For 15 crystals of space group C2/m, the table gives the effective hole mass, mean nearest-neighbour distance and formation energy as calculated with LDA in CP2K.

| crystal | hole mass (mₑ) | mean nearest-neighbour distance (Å) | formation energy (eV/atom) |
|---|---|---|---|
| CdSnI2Br2 | 0.9 | 2.876 | -0.9755 |
| MnI2 | 0.6 | 2.830 | -0.7458 |
| GaIn2Se3 | 0.2 | 2.564 | -0.4729 |
| As2Se3 | 0.2 | 2.530 | -0.1273 |
| Y6ScInN8 | 0.5 | 2.346 | -1.9038 |
| YSc2InN4 | 0.6 | 2.252 | -1.7049 |
| Y2ScGaN4 | 0.5 | 2.232 | -1.6636 |
| Sc6GaInN8 | 0.3 | 2.166 | -1.8064 |
| Sc2AlGaN4 | 0.6 | 2.104 | -1.6516 |
| Sn2OF2 | 0.6 | 2.104 | -1.9565 |
| Ge3PbO8 | 1.5 | 1.892 | -1.7174 |
| MgTiO3 | 2.4 | 1.840 | -3.1387 |
| TiO2 | 3.7 | 1.838 | -3.3956 |
| MgAs2O6 | 3.0 | 1.725 | -1.5579 |
| MgP2O6 | 2.1 | 1.580 | -2.4076 |

A higher formation energy generally goes with a larger mean nearest-neighbour distance. An exception: MgAs2O6, with a higher formation energy than Y6ScInN8 (-1.5579 eV/atom against -1.9038 eV/atom), has a mean nearest-neighbour distance of 1.725 Å, which is smaller than the 2.346 Å of Y6ScInN8. The same deviation also occurs for As2Se3 and CdSnI2Br2. With -0.1273 eV/atom, As2Se3 has the higher formation energy of the two (CdSnI2Br2: -0.9755 eV/atom), yet its mean nearest-neighbour distance of 2.530 Å is smaller than the 2.876 Å of CdSnI2Br2. For the 6 crystals that contain oxygen, the formation energy averages -2.3623 eV/atom, compared with -1.2280 eV/atom for all others. The formation energy ranges from -3.3956 eV/atom for TiO2 to -0.1273 eV/atom for As2Se3.

Whether every crystal listed here can be made is not determined by these calculations, and some are known only as calculated structures.